### Computed band gap on the k-point mesh, maximum atomic spin moment and formation energy for a set of crystals that contain nickel

With VASP 6.6.1, the band gap on the k-point mesh, maximum atomic spin moment and formation energy were computed at the PBE+U level for 14 crystals that contain nickel, which are collected in the following table. Zero stands for any gap under 0.1 eV.

```
crystal     structure  gap on the k-point mesh (eV)  max. spin moment of an atom (μB)  formation energy (eV/atom)
NiP2F12         I-42d                           4.4                              1.88                      −2.752
KMnNiF6          Imma                           1.9                              3.84                      −2.722
RbKNi2F6       P4/mmm                           5.7                              1.83                      −2.656
CsNa2Ni2F7     I4/mmm                           5.3                              1.82                      −2.626
CaNiC2O6          R-3                           3.9                              1.81                      −2.182
VGa2Ni3O8        R-3m                           1.5                              1.77                      −1.903
SrCr2Ni2O8         P1                           0.8                              1.78                      −1.868
KNiW2O8         P-3m1                           0.0                              1.75                      −1.853
Li2NiAs2O7       Imma                           2.8                              1.78                      −1.827
NiAgPO4          Pnma                           1.8                              1.83                      −1.800
Mn2NiTeO6      P2_1/c                           1.5                              4.62                      −1.706
Zn3Ni9O16          C2                           0.2                              1.79                      −1.184
Gd5Al2Ni2        Pbam                           0.0                              7.02                      −0.364
Eu2YMg6Ni9     P6/mmm                           0.0                              6.73                      −0.153
```

The formation energy ranges from −2.752 eV/atom for NiP2F12 to −0.153 eV/atom for Eu2YMg6Ni9. In general, a higher formation energy goes with a smaller band gap on the k-point mesh in this table, although the relation does not hold for every pair. Against this tendency, the band gap on the k-point mesh of Li2NiAs2O7 (2.8 eV) is larger than that of VGa2Ni3O8 (1.5 eV), even though the formation energy of Li2NiAs2O7 (−1.827 eV/atom) is higher than that of VGa2Ni3O8 (−1.903 eV/atom).

The ability to make all of these crystals is not demonstrated by the calculations. Some exist only on paper.